Runs in GPAW 26.7.0 with PBEsol gave the net spin moments per atom of the 13 crystals that contain sulfur listed in the table. The crystal structures had been relaxed with PBE before these calculations. Mean atomic masses were taken from the formulas, not from the calculations.

```
crystal,structure,net moment per atom (μB),mean atomic mass (u)
Mn2SeS,C222,0.00,55.2
MnS,Cmc2_1,0.00,43.5
Fe2SeS,P2_1/m,0.00,55.7
BaSrV2S6,P-6m2,0.14,51.9
Zr2FeSe2S2,Cm,0.29,65.8
NaCrTeS4,P2/m,0.43,47.3
MnPbS3,P6_3mc,0.58,71.7
Mn4ZnCdS8,F-43m,0.59,46.7
V3GeS4O,P-6m2,0.72,41.1
MnSO4,Cmcm,0.83,25.2
ZnCr4CdS8,F-43m,0.86,45.9
Fe4Te3S,I4mm,0.88,79.8
Mn2ZnCdS4,Pm,1.25,52.0
```

Similar net spin moment per atom did not mean similar mean atomic mass here. For MnPbS3 and Mn4ZnCdS8 the net spin moment per atom was 0.58 μB and 0.59 μB, while the mean atomic mass was 71.7 u and 46.7 u. In this table, knowing the net spin moment per atom of a crystal said little about its mean atomic mass. For the 3 crystals that contain selenium, the mean net spin moment per atom came to 0.10 μB. For the remaining crystals it came to 0.63 μB.